### Calculated maximum shift of a host atom and defect formation energy across point defects in crystals that contain lithium

This table covers 14 point defects in crystals that contain lithium. Its columns show the maximum shift of a host atom and defect formation energy. Each value is the result of a calculation with PET-MAD-S 1.6, done in UPET.

```
crystal,crystal structure,defect,max. shift of a host atom (Å),defect formation energy (eV)
LiRh,WC type,"Rh vacancy, cell of 35 atoms",0.044,1.4
Li2InPd,F-43m,"Li-on-Pd antisite, cell of 32 atoms",0.082,1.0
LiIn2Pt,Heusler,"Li vacancy, cell of 31 atoms",0.083,0.3
Li2Zn,R3m,"Li vacancy (site 1 of 2), cell of 26 atoms",0.118,0.5
Li3PSe2S2,Fmm2,"S-on-Se antisite, cell of 32 atoms",0.124,-0.4
Li2AlPd,F-43m,"Li-on-Pd antisite, cell of 32 atoms",0.151,1.8
LiInAg2,Heusler,"In vacancy, cell of 31 atoms",0.190,1.5
Rb2Li2SeS,P2_1/m,"S vacancy, cell of 23 atoms",0.264,5.5
LiPt,CsCl type,"N interstitial, cell of 33 atoms",0.351,2.2
LiPtF6,R-3,"F interstitial, cell of 33 atoms",0.376,1.5
LiHg3,P6_3/mmc,"Hg vacancy, cell of 23 atoms",0.378,0.0
LiSbS3,R3c,"S interstitial, cell of 31 atoms",0.551,-0.1
Li,R-3m,"Li interstitial, cell of 49 atoms",1.192,0.7
LiAgIr2O6,R3,"Ir vacancy (site 1 of 2), cell of 39 atoms",1.204,2.1
```

The S vacancy in Rb2Li2SeS has the highest defect formation energy in the table, at 5.5 eV. The S-on-Se antisite in Li3PSe2S2 has the lowest, at -0.4 eV. In this set, the defect formation energy does not track the maximum shift of a host atom. The two seem unrelated. All defects here carry no charge. Their energies assume that atoms are exchanged with the pure elements.